## Calculated Young's modulus, longitudinal speed of sound and volume per atom of crystals that contain lanthanum

For this report I calculated the Young's modulus, longitudinal speed of sound and volume per atom of 16 crystals that contain lanthanum, using PET-MAD-S 1.6 in UPET 0.3.1, and the results are gathered in the table below.

```
crystal              Young's modulus (GPa)  longitudinal speed of sound (km/s)  volume per atom (Å³)
Cs2LaYZn2Te6 (C2/m)                     28                                 2.6                  38.0
Th3LaZn2 (Fmm2)                         51                                 2.9                  27.2
LaAg (CsCl type)                        24                                 2.9                  27.3
LaBi (rock salt)                        58                                 3.0                  36.8
La2Au2GePb (P3m1)                       67                                 3.1                  25.8
LaSn3 (Cu3Au type)                      54                                 3.2                  27.2
LaIn2Sn (P4/mmm)                        64                                 3.2                  26.7
La2YCd3 (P-3m1)                         46                                 3.3                  28.7
La2Mg3Cd5 (Amm2)                        42                                 3.5                  25.3
La3ScN (Pm-3m)                          59                                 3.7                  27.1
La2Ga4Pd3Ir (P4mm)                      46                                 3.7                  19.4
La4SbAs3 (Pm-3m)                        97                                 4.3                  30.7
La3AlC (Pm-3m)                         104                                 4.7                  27.7
LaO (rock salt)                        159                                 5.1                  17.1
La2VMoN4 (P-6m2)                       272                                 6.5                  12.5
LaYB4C4 (P4/m)                         234                                 7.6                  11.0
```

Of the crystals in the table, LaYB4C4 has the highest longitudinal speed of sound (7.6 km/s) and Cs2LaYZn2Te6 has the lowest longitudinal speed of sound (2.6 km/s). Crystals whose Young's modulus is higher mostly turn out to have a higher longitudinal speed of sound as well. One exception concerns La2Au2GePb and La2Ga4Pd3Ir. The Young's modulus is higher for La2Au2GePb (67 GPa) than for La2Ga4Pd3Ir (46 GPa), while the longitudinal speed of sound of La2Au2GePb, at 3.1 km/s, is lower than that of La2Ga4Pd3Ir, at 3.7 km/s.